Here are 15 crystals of three elements with their elastic constant C13 and elastic constant C33. These values come from SevenNet-l3i5 calculations run in SevenNet.

```
crystal,structure,C13 (GPa),C33 (GPa)
TiIrO3,R3c,251,364.02
Co3Ni3Pt2,P4mm,201,298.47
VWGe,I4mm,149,158.93
ScGaO3,P6_3cm,134,276.29
Cu6PtRh,P-6m2,118,272.60
ScAlO3,R3c,103,254.57
MgCdO2,P4/nmm,96,199.08
CdGeN2,R3m,88,281.44
GeSiC2,R3m,78,435.71
PbGeO3,R3c,55,256.57
BiAsS4,I4_1/a,37,61.29
Ge4Sn5Pb,R3m,36,64.89
GaInBi2,P-4m2,32,47.42
MnCrSe2,P4/mmm,15,87.47
Mg2PI,R3m,9,33.55
```

On the whole, elastic constant C33 and elastic constant C13 rise together here. Where the elastic constant C33 is higher, the elastic constant C13 is usually higher as well. For GeSiC2 and VWGe, the elastic constant C33 is 435.71 GPa and 158.93 GPa, and the elastic constant C13 is 78 GPa and 149 GPa. Here the crystal with the higher elastic constant C33 has the lower elastic constant C13, against the tendency. If you sort by elastic constant C13, TiIrO3 comes out on top with 251 GPa and Mg2PI at the bottom with 9 GPa.